The values below were calculated, not measured. They cover defect formation energy, maximum shift of a host atom and outward shift of the neighbours for 18 zirconium vacancies and were obtained with PET-MAD-S 1.6 in UPET 0.3.1.

```
crystal      crystal structure                                                      defect  defect formation energy (eV)  max. shift of a host atom (Å)  mean outward shift of neighbours (Å)
Zr2HfS6                      –                         Zr vacancy, sheet, cell of 26 atoms                         7.941                           1.88                                 -0.28
Zr2TaGe2                P4/mbm                                Zr vacancy, cell of 39 atoms                         3.438                           0.27                                 -0.13
ZrPt3Si4                    Pm                                Zr vacancy, cell of 31 atoms                         2.058                           0.48                                 -0.13
Zr10Al6O                 P-31m                  Zr vacancy (site 3 of 3), cell of 33 atoms                         2.289                           0.13                                 -0.09
ZrSi                      Cmcm                                Zr vacancy, cell of 27 atoms                         3.796                           0.08                                 -0.05
ZrTe                   WC type                                Zr vacancy, cell of 35 atoms                        -1.124                           0.08                                 -0.03
Zr3TiPt4Si4                 Pm  Zr vacancy (next to 6 Pt, 5 Si and 4 Zr), cell of 23 atoms                         3.754                           0.10                                 -0.03
Zr                         hcp                                Zr vacancy, cell of 35 atoms                         2.138                           0.03                                 -0.02
ZrNbC2                    R-3m                                Zr vacancy, cell of 27 atoms                         6.622                           0.10                                  0.05
Zr2TaC3                  P-3m1                                Zr vacancy, cell of 23 atoms                         7.847                           0.10                                  0.06
ZrMoN2                   P-6m2                                Zr vacancy, cell of 35 atoms                         1.156                           0.07                                  0.06
Zr4CN3                   Pm-3m          Zr vacancy (next to 2 C and 4 N), cell of 31 atoms                         4.487                           0.08                                  0.08
Zr4MoC5                   R-3m                  Zr vacancy (site 1 of 2), cell of 29 atoms                         7.421                           0.26                                  0.08
ZrHfC2                    Pmmn                                Zr vacancy, cell of 31 atoms                         9.002                           0.10                                  0.09
Zr3CN2                    C2/m          Zr vacancy (next to 2 C and 4 N), cell of 23 atoms                         4.970                           0.12                                  0.10
ZrC                  rock salt                                Zr vacancy, cell of 31 atoms                         6.954                           0.11                                  0.11
Zr2InC                P6_3/mmc                                Zr vacancy, cell of 31 atoms                         4.676                           0.14                                  0.14
ZrNbF6                   Fm-3m                                Zr vacancy, cell of 31 atoms                         0.879                           0.25                                  0.25
```

The maximum shift of a host atom and the defect formation energy did not follow each other in any clear way here. At the top of the range in maximum shift of a host atom stood the Zr vacancy in Zr2HfS6 with 1.88 Å, and at the bottom the Zr vacancy in Zr with 0.03 Å.